Table of mean nearest-neighbour distance and formation energy for crystals of three elements

Calculated values, PBEsol in VASP 6.6.1: mean nearest-neighbour distance and formation energy for 12 crystals of three elements, one row per crystal. The mean atomic mass is not a result of the calculations. It follows from the formula.

```
crystal          structure  mean atomic mass (u)  mean nearest-neighbour distance (Å)  formation energy (eV/atom)
ScZr2N3               Immm                 44.90                                2.252                     -2.0490
HfTiO4                P2_1                 48.39                                1.985                     -3.3660
YTiS3     cubic perovskite                 46.59                                2.497                     -1.3455
Ti2NiCu             P4/mmm                 54.49                                2.587                     -0.2020
WMoB4                P-6m2                 53.84                                1.932                     -0.4313
LaGa5Pt             P4/mmm                 97.52                                2.723                     -0.5997
NiCuAg                Cmcm                 76.70                                2.534                      0.1505
Cd2SeS              P4/nmm                 83.96                                2.696                     -0.4922
BaNi2As2              C2/m                 80.91                                2.528                     -0.6810
AuBO2                 P3m1                 59.94                                1.657                     -0.9299
ZrTi6N7               C2/m                 34.03                                2.088                     -1.9291
Ga3InSb4              Pmm2                101.38                                2.669                     -0.0967
```

NiCuAg has the highest formation energy in the table (0.1505 eV/atom), and HfTiO4 has the lowest formation energy (-3.3660 eV/atom). As a rough rule, a higher mean atomic mass comes with a higher formation energy in these crystals. I note LaGa5Pt as an exception. Against Ti2NiCu, it has the higher mean atomic mass (97.52 u against 54.49 u), while its formation energy is lower (-0.5997 eV/atom against -0.2020 eV/atom). BaNi2As2 and WMoB4 likewise do not fit. I get a higher mean atomic mass for BaNi2As2 (80.91 u) than for WMoB4 (53.84 u), and still the formation energy of BaNi2As2 (-0.6810 eV/atom) is lower than that of WMoB4 (-0.4313 eV/atom). The 4 crystals that contain titanium have a mean formation energy of -1.7107 eV/atom, the others one of -0.6412 eV/atom.